The following table holds the bulk modulus, transverse speed of sound and elastic constant C11 of 8 crystals that contain niobium. All values come from calculations with RPBE in SIESTA 5.4.2.

```json
[
  {"crystal": "TiNbCl6", "structure": "Fm-3m", "bulk modulus (GPa)": 49, "transverse speed of sound (km/s)": 3.2, "C11 (GPa)": 113},
  {"crystal": "NbGe2Sn", "structure": "P-4m2", "bulk modulus (GPa)": 51, "transverse speed of sound (km/s)": 1.1, "C11 (GPa)": 59},
  {"crystal": "HfNbCl6", "structure": "Fm-3m", "bulk modulus (GPa)": 52, "transverse speed of sound (km/s)": 2.8, "C11 (GPa)": 129},
  {"crystal": "TaNbAg2O6", "structure": "R3", "bulk modulus (GPa)": 120, "transverse speed of sound (km/s)": 2.1, "C11 (GPa)": 183},
  {"crystal": "Cs2TaNbO6", "structure": "P4/mmm", "bulk modulus (GPa)": 151, "transverse speed of sound (km/s)": 3.9, "C11 (GPa)": 294},
  {"crystal": "Na2TaNbO6", "structure": "P4/mmm", "bulk modulus (GPa)": 182, "transverse speed of sound (km/s)": 4.4, "C11 (GPa)": 410},
  {"crystal": "HfNbC2", "structure": "P4/mmm", "bulk modulus (GPa)": 262, "transverse speed of sound (km/s)": 4.3, "C11 (GPa)": 507},
  {"crystal": "TaNbC2", "structure": "P4/mmm", "bulk modulus (GPa)": 307, "transverse speed of sound (km/s)": 4.2, "C11 (GPa)": 552}
]
```

The elastic constant C11 and the bulk modulus tend to move together: where the elastic constant C11 is higher, the bulk modulus is usually higher too. TiNbCl6 departs from this tendency. Its elastic constant C11 is higher than that of NbGe2Sn (113 GPa against 59 GPa), but its bulk modulus is lower (49 GPa against 51 GPa). TaNbC2 gives the highest elastic constant C11, 552 GPa. At the other end, NbGe2Sn gives 59 GPa.